**Crystals of three elements: mean nearest-neighbour distance and density**

Each of the 12 crystals of three elements in this table has its mean nearest-neighbour distance and density given, calculated with LDA in SIESTA 5.4.2.

| crystal | structure | mean nearest-neighbour distance (Å) | density (g/cm³) |
|---|---|---|---|
| Cd3HgO4 | Pm-3m | 2.3426 | 9.7 |
| In3Sb2N | Immm | 2.5453 | 7.5 |
| LiTaO3 | cubic perovskite | 2.1097 | 6.6 |
| Al4CuIr | Pmmn | 2.4933 | 6.3 |
| CdSiN2 | R3m | 1.8228 | 5.9 |
| GePbP2 | P3m1 | 2.4164 | 5.3 |
| InBN2 | R32 | 1.6213 | 5.2 |
| MgCd2Se3 | P3m1 | 2.5735 | 5.1 |
| Mg3CdO4 | Amm2 | 1.9808 | 3.9 |
| LiZnP | half-Heusler | 2.4330 | 3.9 |
| Mg3CdS4 | Pm-3m | 2.6104 | 3.7 |
| NaLiO | half-Heusler | 2.2005 | 2.3 |

The mean nearest-neighbour distance ranges from 1.6213 Å for InBN2 up to 2.6104 Å for Mg3CdS4. No clear link between the mean nearest-neighbour distance and the density shows up in these rows.